For 8 crystals of space group R-3m, the table gives the volume per atom, band gap and density. These are calculated values, obtained with optB88-vdW in CP2K 2026.2. Unlike the other columns, the mean atomic mass is taken from the formula rather than calculated.

| crystal | volume per atom (Å³) | band gap (eV) | density (g/cm³) | mean atomic mass (u) |
|---|---|---|---|---|
| TaS2 | 19.6 | 0.00 | 6.904 | 81.69 |
| ZrHfC2 | 12.8 | 0.00 | 9.495 | 73.43 |
| Ti3Mo2 | 16.2 | 0.00 | 6.870 | 67.10 |
| RbLaO2 | 19.9 | 3.37 | 5.337 | 64.09 |
| LiIn | 22.1 | 0.00 | 4.571 | 60.88 |
| HfSnO4 | 11.2 | 1.91 | 8.952 | 60.20 |
| RbYO2 | 17.2 | 3.58 | 4.991 | 51.59 |
| RbScO2 | 14.8 | 3.24 | 4.562 | 40.61 |

Along RbScO2 3.24 eV, RbYO2 3.58 eV, RbLaO2 3.37 eV, where one element moves down its group, the band gap shows no steady trend. On the whole, a higher mean atomic mass goes with a smaller band gap, but not in every case. Compare RbLaO2 and HfSnO4. The mean atomic mass is higher for RbLaO2 (64.09 u against 60.20 u), but the band gap of RbLaO2 is larger (3.37 eV against 1.91 eV), contrary to the trend. Crystals that contain oxygen, 4 in this table, average 3.02 eV in band gap, while the others average 0.00 eV. The crystals LiIn and HfSnO4 have nearly the same mean atomic mass, 60.88 u and 60.20 u, but clearly different values of band gap, 0.00 eV and 1.91 eV.